Using VASP 6.6.1 and r2SCAN, we obtained the minimum direct gaps of 9 crystals of space group P2/m that contain sulfur, listed in the table that follows. Structural relaxation was carried out separately, with PBE+D3(BJ), ahead of these calculations. The mean atomic mass needs no calculation beyond the formula of each crystal.

\begin{tabular}{lrr}
\hline
crystal & mean atomic mass (u) & minimum direct gap (eV) \\
\hline
Al4Se3S3 & 44.1 & 0.949 \\
Sb4Se3S3 & 82.0 & 0.251 \\
HfSeS & 96.5 & 0.988 \\
ZrPtSe2S2 & 84.7 & 0.763 \\
PtSnSe2S2 & 89.3 & 0.846 \\
Mo2SeS3 & 61.2 & 1.433 \\
TiPtSe2S2 & 77.5 & 0.391 \\
HfPtSe2S2 & 99.3 & 0.880 \\
ZrHf2SnS8 & 68.6 & 0.955 \\
\hline
\end{tabular}

Of all the entries, Mo2SeS3 reaches the largest minimum direct gap (1.433 eV), while Sb4Se3S3 has the smallest minimum direct gap (0.251 eV). Knowing the mean atomic mass of a crystal in this set says little about its minimum direct gap. Calculations of this kind do not tell us whether all of these crystals can be made, and some of them exist only on paper.